Calculated with PBE in VASP 6.6.1, the volume per atom and minimum optical phonon frequency of 8 crystals that contain cadmium are collected in the table below. Of the quantities shown, the mean atomic mass is the one set by the formula alone.

```
crystal      structure  volume per atom (Å³)  mean atomic mass (u)  min. optical phonon at Γ (cm⁻¹)
CdGeN2            P3m1                  14.1                    53                               83
ZnCdO2             R3m                  14.6                    52                               63
CdF2            rutile                  16.1                    50                               45
CdSb2           Pna2_1                  37.2                   119                               29
Cd2Hg2Te3Se         Cm                  35.0                   136                               20
Cd4Te3Se          P3m1                  34.6                   114                               20
Cd3Hg2Se2S3        R3m                  27.9                    99                               20
CdHg2Te3            C2                  34.1                   149                               16
```

Where the minimum optical phonon frequency is higher, the mean atomic mass is usually lower. CdGeN2 and CdF2 run against this tendency: CdGeN2 has the higher minimum optical phonon frequency (83 cm⁻¹ against 45 cm⁻¹), yet its mean atomic mass is higher, 53 u against 50 u. Likewise, the minimum optical phonon frequency of CdSb2 is higher than that of Cd3Hg2Se2S3, 29 cm⁻¹ against 20 cm⁻¹, yet the mean atomic mass of CdSb2 is higher, 119 u against 99 u. Of all entries, CdGeN2 reaches the highest minimum optical phonon frequency (83 cm⁻¹) and CdHg2Te3 the lowest (16 cm⁻¹). For the rest of the table the mean minimum optical phonon frequency is 48 cm⁻¹, compared with 19 cm⁻¹ for the 3 crystals that contain tellurium.